Listed below are 7 crystals of space group P4/mmm together with their Fermi velocity and volume per atom, each obtained from an LDA calculation in SIESTA.

<table>
<tr><th>crystal</th><th>mean Fermi velocity (×10⁵ m/s)</th><th>volume per atom (Å³)</th></tr>
<tr><td>LiZn</td><td>11.043</td><td>12.777</td></tr>
<tr><td>CuPt</td><td>4.248</td><td>12.945</td></tr>
<tr><td>TiTaRu2</td><td>3.237</td><td>14.497</td></tr>
<tr><td>TiNbRu2</td><td>3.621</td><td>14.549</td></tr>
<tr><td>Ta3Mo</td><td>5.666</td><td>16.574</td></tr>
<tr><td>InHgO</td><td>7.790</td><td>17.832</td></tr>
<tr><td>InTlAs2</td><td>8.060</td><td>23.849</td></tr>
</table>

Of the crystals listed, InTlAs2 has the largest volume per atom, at 23.849 Å³, and LiZn the smallest volume per atom, at 12.777 Å³. There is no evident trend linking the volume per atom to the Fermi velocity across these entries.